### Calculated density of states near the Fermi level and distance to the site's neighbours of point defects in crystals that contain zinc

The table below lists the density of states near the Fermi level and distance to the site's neighbours of 9 point defects in crystals that contain zinc, as calculated with PBEsol in VASP.

| crystal | crystal structure | defect | DOS within 0.4 eV of the Fermi level (states/eV per atom) | mean distance to neighbours (Å) |
|---|---|---|---|---|
| ZnCuO2 | P3m1 | 25% Ga | 0.58 | 1.876 |
| ZnCuSe2 | R3m | 12.5% P | 0.49 | 2.265 |
| ZnNiSb | half-Heusler | Fe-doped, cell of 24 atoms | 0.45 | 2.542 |
| Zn3Ni3Ge2 | Pmm2 | 25% Si | 0.41 | 2.568 |
| LiZn | Fd-3m | Cd-doped, cell of 32 atoms | 0.32 | 2.725 |
| TiZn3 | Cu3Au type | 25% Zr | 0.69 | 2.795 |
| ZrZn4As2P2 | P4/mmm | 25% Te | 0.20 | 2.813 |
| ZnAl2 | P-3m1 | Cd-doped, cell of 24 atoms | 0.37 | 2.882 |
| MgZn2 | P6_3/mmc | Sc-doped, cell of 36 atoms | 0.27 | 3.021 |

There is a tendency for distance to the site's neighbours and density of states near the Fermi level to run in opposite directions: a larger distance to the site's neighbours generally comes with a lower density of states near the Fermi level. Not every pair fits, however. For TiZn3 with 25% Zr and Fe-doped ZnNiSb the distance to the site's neighbours is 2.795 Å and 2.542 Å, and the density of states near the Fermi level is 0.69 states/eV per atom and 0.45 states/eV per atom, so the larger distance to the site's neighbours here goes with the higher density of states near the Fermi level. Of all the crystals listed, TiZn3 with 25% Zr has the highest density of states near the Fermi level (0.69 states/eV per atom) and ZrZn4As2P2 with 25% Te the lowest (0.20 states/eV per atom).